**Elastic constant C11, shear modulus and mean nearest-neighbour distance of crystals that contain oxygen**

Below, the table shows the elastic constant C11, shear modulus and mean nearest-neighbour distance of 14 crystals that contain oxygen, as we calculate them with r2SCAN in the unnamed code. The formula of each crystal fixes its mean atomic mass, so this column is not a result of the calculations.

| crystal | mean atomic mass (u) | C11 (GPa) | shear modulus (GPa) | mean nearest-neighbour distance (Å) |
|---|---|---|---|---|
| Li8TiO6 (P6_3cm) | 13 | 144 | 53 | 1.897 |
| SiO2 (P4_2/mnm) | 20 | 453 | 227 | 1.760 |
| LiScO2 (P4_12_12) | 21 | 77 | 21 | 1.959 |
| MoO3 (ReO3 type) | 36 | 590 | 123 | 1.895 |
| MoO3 (P6/mmm) | 36 | 369 | 112 | 1.896 |
| YAlGaInO6 (R3) | 40 | 360 | 90 | 1.965 |
| ScAlIn2O6 (P-6m2) | 40 | 286 | 76 | 2.001 |
| Sr3TaGa3Si2O14 (P321) | 41 | 159 | 51 | 1.835 |
| ZrO2 (P4_2/nmc) | 41 | 376 | 71 | 2.074 |
| Sc2InCuO4 (P-6m2) | 42 | 228 | 59 | 2.021 |
| BaLaTi2O6 (Fm-3m) | 47 | 340 | 107 | 2.146 |
| CaLa2MnO6 (R-3) | 47 | 242 | 54 | 2.037 |
| InCuO2 (R-3m) | 53 | 190 | 40 | 1.917 |
| CdO (P6_3mc) | 64 | 133 | 16 | 2.195 |

Most crystals follow one pattern here: the higher the elastic constant C11, the higher the shear modulus. The trend breaks for ZrO2 and BaLaTi2O6. Although the elastic constant C11 of ZrO2 is higher (376 GPa, compared with 340 GPa for BaLaTi2O6), the shear modulus of ZrO2 is lower (71 GPa, compared with 107 GPa).

The same happens with InCuO2 and Li8TiO6. InCuO2 has the higher elastic constant C11, at 190 GPa compared with 144 GPa for Li8TiO6, but its shear modulus is lower, at 40 GPa against 53 GPa. The elastic constant C11 ranges from 77 GPa for LiScO2 up to 590 GPa for MoO3 (ReO3 type).